Calculated transverse speed of sound and elastic constant C13 across crystals of space group R3m

The table below collects the calculated transverse speed of sound and elastic constant C13 of 7 crystals of space group R3m, obtained with PBEsol in VASP.

```
crystal      transverse speed of sound (km/s)  C13 (GPa)
Mg3Al2O6                                  4.1         97
Al3BAs4                                   3.3         43
ZnS                                       2.8         46
Al2GaIn2As5                               2.6         35
Ge4TeSe3                                  2.3         30
GeSnTeSe                                  2.2         30
GaInBiAs                                  1.8         28
```

The transverse speed of sound ranges from 1.8 km/s for GaInBiAs to 4.1 km/s for Mg3Al2O6. Where the transverse speed of sound is higher, the elastic constant C13 is usually higher too. For Al3BAs4, the transverse speed of sound of 3.3 km/s exceeds the 2.8 km/s of ZnS, yet its elastic constant C13 is lower, 43 GPa against 46 GPa, contrary to the trend. For the 3 crystals that contain aluminium, the transverse speed of sound averages 3.3 km/s, whereas the other crystals average 2.3 km/s. Not all of these crystals are necessarily makeable, and calculations of this kind do not settle the question. Some exist only on paper.